Band gap, volume per atom and lattice parameter b of crystals of space group Pm that contain nitrogen, calculated values

This brief covers 16 crystals of space group Pm that contain nitrogen. Their band gap, volume per atom and lattice parameter b, as listed in the table, were calculated with PBE in Quantum ESPRESSO 7.5.

```
crystal,band gap (eV),volume per atom (Å³),b (Å)
GaAl3N4,3.40,10.9,3.15
Al7InN8,2.55,11.2,3.18
Hf3Si3N8,2.11,13.5,3.18
HfGe5N8,1.57,13.5,3.17
Si2GeSn2CN8,1.05,12.1,3.07
Al2Ga3In3N8,0.95,12.9,3.31
Y3Sc4InN8,0.52,12.9,3.32
GeSn5N8,0.16,16.3,3.41
Ga3InAs2N2,0.00,18.2,3.69
MgPt3N3F3,0.00,14.0,3.02
Al4SbAs2N,0.00,20.7,3.85
In4SbAs2N,0.00,27.0,4.21
TaNb2CN2,0.00,11.8,2.93
Hf2Ti3Mo3N8,0.00,10.5,3.05
Nb4CN3,0.00,12.0,3.10
AlGa2InAs2N2,0.00,18.1,3.64
```

The table shows a tendency for lattice parameter b and volume per atom to increase together: where the lattice parameter b is larger, the volume per atom is mostly larger. The tendency does not hold for Al7InN8 and MgPt3N3F3. Although Al7InN8 has a larger lattice parameter b (3.18 Å, against 3.02 Å for MgPt3N3F3), its volume per atom of 11.2 Å³ is smaller than the 14.0 Å³ of MgPt3N3F3. Averaged over the 4 crystals that contain arsenic, the volume per atom is 21.0 Å³. For the remaining crystals the mean is 12.6 Å³. Among the crystals listed, In4SbAs2N has the largest volume per atom (27.0 Å³) and Hf2Ti3Mo3N8 the smallest (10.5 Å³).